For 13 elemental crystals, the mean nearest-neighbour distance and heat capacity at 300 K were calculated with PET-OMAD-S using UPET 0.3.1, and the results are collected in the following table.

| crystal | structure | mean nearest-neighbour distance (Å) | isobaric heat capacity at 300 K (J/(K·mol of atoms)) |
|---|---|---|---|
| Si | diamond | 2.353 | 20.1 |
| Os | hcp | 2.668 | 23.7 |
| Zr | hcp | 3.148 | 24.3 |
| Re | hcp | 2.731 | 24.5 |
| As | R-3m | 2.534 | 24.6 |
| Ta | bcc | 2.842 | 24.7 |
| Ag | hcp | 2.854 | 24.8 |
| Lu | hcp | 3.353 | 24.8 |
| Bi | R-3m | 3.078 | 24.9 |
| In | Cmce | 2.843 | 25.3 |
| Na | hcp | 3.717 | 25.7 |
| Ba | bcc | 4.227 | 25.9 |
| Pb | hcp | 3.474 | 27.2 |

On the whole, the heat capacity at 300 K follows the mean nearest-neighbour distance, with crystals of larger mean nearest-neighbour distance mostly showing a higher heat capacity at 300 K. Comparing Zr with Ta shows a departure from the tendency: Zr has the larger mean nearest-neighbour distance (3.148 Å versus 2.842 Å) but the lower heat capacity at 300 K (24.3 J/(K·mol of atoms) versus 24.7 J/(K·mol of atoms)). The same kind of departure appears for Lu and In. The mean nearest-neighbour distance is larger for Lu than for In (3.353 Å and 2.843 Å), and yet the heat capacity at 300 K of Lu is lower (24.8 J/(K·mol of atoms), compared with 25.3 J/(K·mol of atoms)).